## Computed values of minimum direct gap and volume per atom: crystals that contain bromine

This table contains calculated minimum direct gap and volume per atom for 10 crystals that contain bromine. Method: PBE+D3. Program: GPAW 26.7.0. The mean atomic mass follows directly from the formula of each crystal and is not a result of the calculations.

```
crystal    structure  minimum direct gap (eV)  mean atomic mass (u)  volume per atom (Å³)
CsCaBr3     P6_3/mmc                     4.23                  82.5                37.773
CsGeBr3          R3m                     1.00                  89.1                35.768
CsCdBr3     P6_3/mmc                     2.90                  97.0                35.532
CsMgBr3     P6_3/mmc                     4.12                  79.4                33.673
CdHgBr4        P-4m2                     1.80                 105.4                33.672
AgBr     zinc blende                     1.06                  93.9                29.856
AuBr        P4_2/ncm                     1.48                 138.4                27.557
MgBr2           R-3m                     4.34                  61.4                27.106
LiBr     zinc blende                     5.07                  43.4                24.325
KBrO3            R3m                     3.56                  33.4                17.584
```

Across the table, the minimum direct gap ranges from 1.00 eV for CsGeBr3 to 5.07 eV for LiBr. A higher mean atomic mass mostly goes with a smaller minimum direct gap in this set. The tendency does not hold in every case. Compare CdHgBr4 and CsGeBr3: the former has the higher mean atomic mass (105.4 u against 89.1 u), but its minimum direct gap is larger (1.80 eV against 1.00 eV).